For 10 crystals that contain arsenic, the table gives the minimum direct gap and effective hole mass. These are calculated values, obtained with LDA in FLEUR. The crystal structures were relaxed beforehand with PBEsol, a different method from the one used for the values here. Keep in mind that the mean atomic mass is simply worked out from the formula and is not an output of the calculations.

| crystal | structure | minimum direct gap (eV) | hole mass (mₑ) | mean atomic mass (u) |
|---|---|---|---|---|
| OsAs2 | Pnnm | 0.916 | 1.1 | 113 |
| Sr2AsBr | R-3m | 1.175 | 0.5 | 83 |
| Ga3As2P | P3m1 | 0.626 | 0.1 | 65 |
| AlGa3AsP3 | R3m | 1.172 | 0.2 | 50 |
| AlBAs2 | P-4m2 | 0.598 | 0.2 | 47 |
| Al4As3P | Amm2 | 1.313 | 0.2 | 45 |
| Al3GaAs2P2 | P3m1 | 1.221 | 0.2 | 45 |
| Al3As2P | P3m1 | 2.013 | 0.3 | 44 |
| BAs | zinc blende | 3.259 | 0.2 | 43 |
| Li4AsH | I4_1/a | 1.356 | 1.0 | 17 |

The minimum direct gap spans a range from 0.598 eV for AlBAs2 up to 3.259 eV for BAs, which mark the smallest and largest values in the set. There is a general tendency for a higher mean atomic mass to go with a smaller minimum direct gap. Do not expect it to hold for every pair. There are exceptions, Sr2AsBr among them. Its mean atomic mass (83 u) is higher than that of AlBAs2 (47 u), while its minimum direct gap (1.175 eV) is larger than that of AlBAs2 (0.598 eV).